# Survey of formation energy and band gap across crystals that contain gold

Calculations with PBE in VASP provided the formation energy and band gap of 7 crystals that contain gold, which are presented in the following table. It should be added that the mean atomic mass follows from the formula alone and is not an outcome of the calculations.

| crystal | structure | formation energy (eV/atom) | band gap (eV) | mean atomic mass (u) |
|---|---|---|---|---|
| NaLiSc4Au2O8 | P-1 | −2.531 | 2.575 | 46 |
| Cu5AuCl6 | R3 | −0.314 | 0.250 | 61 |
| Rb3AuO2 | R-3c | −0.983 | 1.923 | 81 |
| Ni3Au2Pd2Pt | Fmm2 | 0.083 | 0.000 | 122 |
| CsAu3S2 | P-3m1 | −0.526 | 2.364 | 131 |
| KNa3Au8 | P3m1 | −0.336 | 0.000 | 140 |
| Sr2AgAuBi2 | P-6m2 | −0.677 | 0.000 | 150 |

In the majority of cases, the crystals of larger band gap are those of lower mean atomic mass. An exception is CsAu3S2. Its band gap (2.364 eV) is larger than that of Cu5AuCl6 (0.250 eV), yet its mean atomic mass, 131 u, is higher than the 61 u of Cu5AuCl6.